# Computed band gap and shortest interatomic distance for crystals that contain nitrogen

Using PBE in the unnamed plane-wave code, we calculated the band gap and shortest interatomic distance of 15 crystals that contain nitrogen, and the results are listed below.

| crystal | structure | band gap (eV) | shortest distance (Å) |
|---|---|---|---|
| TaN | rock salt | 0.0 | 2.21 |
| W2N | P-3m1 | 0.0 | 2.18 |
| SbN | rock salt | 0.0 | 2.49 |
| TiN | rock salt | 0.0 | 2.12 |
| VN | rock salt | 0.0 | 2.06 |
| Mn3GeN | Pm-3m | 0.0 | 1.88 |
| Li3N | P6/mmm | 1.1 | 1.93 |
| GaN | P6_422 | 1.2 | 2.01 |
| GaN | Pm-3n | 1.5 | 1.97 |
| GaN | zinc blende | 1.5 | 1.97 |
| GaN | wurtzite | 1.7 | 1.97 |
| AlN | zinc blende | 3.3 | 1.91 |
| AlN | P4_2/mnm | 3.7 | 1.88 |
| AlN | wurtzite | 4.0 | 1.90 |
| Si3N4 | P6_3/m | 4.2 | 1.74 |

For shortest interatomic distance, the extremes are SbN (2.49 Å), with the largest value, and Si3N4 (1.74 Å), with the smallest value. On the whole, band gap and shortest interatomic distance pull in opposite directions here: where the band gap is larger, the shortest interatomic distance is usually smaller. Counterexample: GaN (Pm-3n), band gap 1.5 eV, shortest interatomic distance 1.97 Å, against Mn3GeN, band gap 0.0 eV, shortest interatomic distance 1.88 Å. The band gap is larger for GaN (Pm-3n), the shortest interatomic distance larger.